### Density of states near the Fermi level and volume per atom of crystals that contain aluminium

The table below lists the density of states near the Fermi level and volume per atom of 12 crystals that contain aluminium. I calculate all values with r2SCAN in VASP.

```json
[
  {"crystal": "TaAlCo", "structure": "Cmmm", "DOS within 0.2 eV of the Fermi level (states/eV per atom)": 0.73, "volume per atom (Å³)": 14.1},
  {"crystal": "Al4CuPt", "structure": "Cmmm", "DOS within 0.2 eV of the Fermi level (states/eV per atom)": 0.31, "volume per atom (Å³)": 16.7},
  {"crystal": "Al2Pt", "structure": "I4/mmm", "DOS within 0.2 eV of the Fermi level (states/eV per atom)": 0.23, "volume per atom (Å³)": 15.0},
  {"crystal": "Al3CoNi", "structure": "Imm2", "DOS within 0.2 eV of the Fermi level (states/eV per atom)": 0.58, "volume per atom (Å³)": 12.9},
  {"crystal": "TiAl4Co2", "structure": "Cm", "DOS within 0.2 eV of the Fermi level (states/eV per atom)": 0.55, "volume per atom (Å³)": 13.3},
  {"crystal": "TiNbAl5W", "structure": "P4/mmm", "DOS within 0.2 eV of the Fermi level (states/eV per atom)": 0.44, "volume per atom (Å³)": 15.8},
  {"crystal": "LuAl2InAs4", "structure": "P4/mmm", "DOS within 0.2 eV of the Fermi level (states/eV per atom)": 0.29, "volume per atom (Å³)": 20.9},
  {"crystal": "Al3Ir5", "structure": "Cmmm", "DOS within 0.2 eV of the Fermi level (states/eV per atom)": 0.65, "volume per atom (Å³)": 13.9},
  {"crystal": "Al3Ni4Sn", "structure": "Im-3m", "DOS within 0.2 eV of the Fermi level (states/eV per atom)": 0.33, "volume per atom (Å³)": 12.7},
  {"crystal": "TiAlCuPt", "structure": "F-43m", "DOS within 0.2 eV of the Fermi level (states/eV per atom)": 0.36, "volume per atom (Å³)": 14.3},
  {"crystal": "Be2AlGaIr4", "structure": "R-3m", "DOS within 0.2 eV of the Fermi level (states/eV per atom)": 0.22, "volume per atom (Å³)": 12.4},
  {"crystal": "VAl2", "structure": "P6/mmm", "DOS within 0.2 eV of the Fermi level (states/eV per atom)": 0.91, "volume per atom (Å³)": 14.5}
]
```

Of all the crystals here, VAl2 comes out with the highest density of states near the Fermi level (0.91 states/eV per atom), while Be2AlGaIr4 has the lowest (0.22 states/eV per atom). Here the volume per atom and the density of states near the Fermi level seem unrelated, at least in any way the table makes clear.